Here are 18 crystals of space group I4/mmm that contain silicon with their c-axis Drude plasma energy, mean nearest-neighbour distance and basal-plane product of resistivity and mean free path, all calculated with PBEsol in the unnamed plane-wave code.

| crystal | c-axis Drude plasma energy (eV) | mean nearest-neighbour distance (Å) | basal-plane product of resistivity and mean free path (×10⁻¹⁶ Ω m²) |
|---|---|---|---|
| ZrCu2Si2 | 3.0 | 2.414 | 25.5 |
| LuCu2Si2 | 4.6 | 2.451 | 17.3 |
| ZrRu2Si2 | 5.9 | 2.484 | 15.5 |
| LaNi2Si2 | 5.2 | 2.487 | 12.1 |
| LuRu2Si2 | 5.5 | 2.503 | 15.0 |
| CaCu2Si2 | 6.6 | 2.508 | 13.8 |
| YRu2Si2 | 5.6 | 2.514 | 15.7 |
| YRh2Si2 | 5.3 | 2.517 | 18.9 |
| YPd2Si2 | 6.8 | 2.525 | 14.5 |
| YIr2Si2 | 5.5 | 2.530 | 20.4 |
| YOs2Si2 | 5.7 | 2.536 | 13.0 |
| VSi2 | 4.3 | 2.542 | 10.7 |
| LaRh2Si2 | 4.9 | 2.554 | 17.1 |
| CaPd2Si2 | 5.4 | 2.563 | 10.4 |
| W2Si3 | 4.9 | 2.596 | 8.4 |
| BaSi4 | 4.8 | 2.654 | 9.0 |
| TaSi2 | 4.9 | 2.666 | 11.8 |
| Si3Sn | 12.9 | 2.841 | 4.0 |

Si3Sn has the largest mean nearest-neighbour distance in the table, 2.841 Å, and ZrCu2Si2 the smallest, 2.414 Å. The mean nearest-neighbour distance and the basal-plane product of resistivity and mean free path mostly run against each other. A larger mean nearest-neighbour distance usually comes with a smaller basal-plane product of resistivity and mean free path.

Against this tendency, LaRh2Si2 has a larger mean nearest-neighbour distance than LaNi2Si2 (2.554 Å against 2.487 Å) and yet a larger basal-plane product of resistivity and mean free path (17.1 ×10⁻¹⁶ Ω m² against 12.1 ×10⁻¹⁶ Ω m²). I find the same kind of exception when I compare YIr2Si2 with ZrRu2Si2. With 2.530 Å against 2.484 Å, YIr2Si2 has the larger mean nearest-neighbour distance, and still its basal-plane product of resistivity and mean free path is larger: 20.4 ×10⁻¹⁶ Ω m², where ZrRu2Si2 gives 15.5 ×10⁻¹⁶ Ω m². Compare YIr2Si2 and VSi2. Their mean nearest-neighbour distance is nearly equal, 2.530 Å against 2.542 Å, yet the basal-plane product of resistivity and mean free path is 20.4 ×10⁻¹⁶ Ω m² for the one and 10.7 ×10⁻¹⁶ Ω m² for the other.